**Point defects in crystals that contain oxygen: calculated gap between filled and empty levels, distance to the site's neighbours and change in volume per atom**

The following table gives calculated gap between filled and empty levels, distance to the site's neighbours and change in volume per atom for 6 point defects in crystals that contain oxygen. The calculations used CAM-B3LYP and were carried out in the unnamed code.

```
crystal  crystal structure                      defect  gap between filled and empty levels (eV)  mean distance to neighbours (Å)  change in volume (%)
KNbO3                 P4mm   S-doped, cell of 40 atoms                                      4.94                           2.3374                 4.079
Bi2SeO2             I4/mmm                      10% In                                      3.88                           2.3049                -0.527
GeO2              P4_12_12  Se-doped, cell of 24 atoms                                      7.36                           1.8193                -0.289
Ta2O5                 Cmmm  Cr-doped, cell of 28 atoms                                      5.67                           1.8737                -1.543
HfO2              P4_2/nmc                     12.5% W                                      6.08                           2.0121                -1.594
Nb2O5                 C2/c  Sb-doped, cell of 42 atoms                                      7.38                           1.9810                -0.430
```

In most rows, a larger gap between filled and empty levels is paired with a smaller distance to the site's neighbours. Treat this as a tendency, not a rule. A counterexample: S-doped KNbO3 (gap between filled and empty levels 4.94 eV, distance to the site's neighbours 2.3374 Å) and Bi2SeO2 with 10% In (gap between filled and empty levels 3.88 eV, distance to the site's neighbours 2.3049 Å). The gap between filled and empty levels of S-doped KNbO3 is larger, yet its distance to the site's neighbours is larger. Of the crystals listed, Sb-doped Nb2O5 has the largest gap between filled and empty levels (7.38 eV) and Bi2SeO2 with 10% In has the smallest gap between filled and empty levels (3.88 eV).